## Calculated density and mean nearest-neighbour distance for crystals that contain indium

For 12 crystals that contain indium, the density and mean nearest-neighbour distance were obtained from SevenNet-l3i5 calculations carried out in SevenNet, and the results are compiled below. The values of the mean atomic mass are derived from the composition alone and are not results of the calculations.

<table>
<tr><th>crystal</th><th>structure</th><th>density (g/cm³)</th><th>mean nearest-neighbour distance (Å)</th><th>mean atomic mass (u)</th></tr>
<tr><td>InPt3</td><td>Cu3Au type</td><td>17.447</td><td>2.87</td><td>175.0</td></tr>
<tr><td>InAuO</td><td>Cmme</td><td>9.427</td><td>2.13</td><td>109.3</td></tr>
<tr><td>YScIn2N4</td><td>P1</td><td>6.638</td><td>2.30</td><td>52.4</td></tr>
<tr><td>Sc2AlIn3N6</td><td>Fmmm</td><td>6.332</td><td>2.20</td><td>45.4</td></tr>
<tr><td>In3AsN2</td><td>Imm2</td><td>6.296</td><td>2.28</td><td>74.6</td></tr>
<tr><td>In2AsN</td><td>R3m</td><td>6.068</td><td>2.33</td><td>79.6</td></tr>
<tr><td>Sc3AlIn2N6</td><td>Pmm2</td><td>5.655</td><td>2.22</td><td>39.6</td></tr>
<tr><td>AgInTe2</td><td>P-4m2</td><td>5.649</td><td>2.82</td><td>119.5</td></tr>
<tr><td>Sc3In5N8</td><td>P-42m</td><td>5.508</td><td>2.13</td><td>51.3</td></tr>
<tr><td>GaInSbAs</td><td>Cm</td><td>5.306</td><td>2.61</td><td>95.3</td></tr>
<tr><td>LaIn3B4O12</td><td>R32</td><td>4.997</td><td>1.55</td><td>35.9</td></tr>
<tr><td>Ga5InSb3P3</td><td>Cm</td><td>4.954</td><td>2.49</td><td>76.8</td></tr>
</table>

A broad positive correlation between mean atomic mass and mean nearest-neighbour distance is observed, with a higher mean atomic mass mostly going together with a larger mean nearest-neighbour distance. An exception is provided by InAuO and YScIn2N4: InAuO has the higher mean atomic mass (109.3 u against 52.4 u), yet its mean nearest-neighbour distance is smaller (2.13 Å against 2.30 Å). Among the crystals listed, InPt3 exhibits the largest mean nearest-neighbour distance, at 2.87 Å, while LaIn3B4O12 exhibits the smallest, at 1.55 Å.